**C-axis lattice thermal conductivity at 300 K and band gap of crystals of space group P-4m2 that contain nitrogen**

Here we look at 6 crystals of space group P-4m2 that contain nitrogen. For each of them the table gives the c-axis lattice thermal conductivity at 300 K and band gap, calculated with PBEsol in VASP.

| crystal | c-axis lattice thermal conductivity at 300 K (W/(m K)) | band gap (eV) |
|---|---|---|
| GaAl3N4 | 68.04 | 3.1 |
| ScAl5N6 | 42.00 | 2.6 |
| ScAlGa2N4 | 30.22 | 2.2 |
| YInN2 | 27.12 | 0.5 |
| ScAl2Ga3N6 | 26.42 | 2.4 |
| Al3GaAs2N2 | 8.76 | 0.5 |

If we compare the band gap with the c-axis lattice thermal conductivity at 300 K, we see a general tendency for a larger band gap to come with a higher c-axis lattice thermal conductivity at 300 K. ScAl2Ga3N6 and ScAlGa2N4 are one example that goes against this tendency. ScAl2Ga3N6 has the larger band gap (2.4 eV against 2.2 eV), but its c-axis lattice thermal conductivity at 300 K is lower: 26.42 W/(m K) against 30.22 W/(m K).